The numbers in this table are calculated, not measured: surface energy and mean nearest-neighbour distance for 13 films that contain potassium, from MACE-MPA-0 runs in MACE 0.3.16.

| crystal | crystal structure | film | surface energy (J/m²) | mean nearest-neighbour distance (Å) |
|---|---|---|---|---|
| KHg2(110) | Imma | 6.7 Å | 0.22 | 3.3559 |
| KCdSb(100) | P4/nmm | 19.2 Å | 0.37 | 3.1708 |
| KNaSe(100) | Pnma | 8.1 Å | 0.41 | 2.9766 |
| KEuAl2Au2(010) | Cm | 7.3 Å | 0.47 | 2.8091 |
| KScBr4(010) | Cmmm | 15.9 Å | 0.02 | 2.7579 |
| KMnP(100) | P4/nmm | 5.7 Å | 0.61 | 2.5987 |
| K2PtCl6(111) | Fm-3m | 11.5 Å | 0.06 | 2.5936 |
| KNi2Sb2P2(100) | Immm | 9.4 Å | 0.58 | 2.4731 |
| KLuF4(11-20) | R-3m | 3.9 Å | 0.30 | 2.1893 |
| KLaNb2O6(100) | I-42m | 8.5 Å | 0.72 | 2.0991 |
| K2PtC2(11-20) | P-3m1 | 7.6 Å | 0.35 | 2.0662 |
| KCSN(010) | Pbcm | 9.9 Å | 0.20 | 1.7240 |
| KCO2(010) | Pbam | 11.1 Å | 1.18 | 1.6366 |

Of all crystals in the table, KHg2(110) has the largest mean nearest-neighbour distance (3.3559 Å) and KCO2(010) the smallest mean nearest-neighbour distance (1.6366 Å). There is no obvious pattern linking mean nearest-neighbour distance to surface energy among these crystals.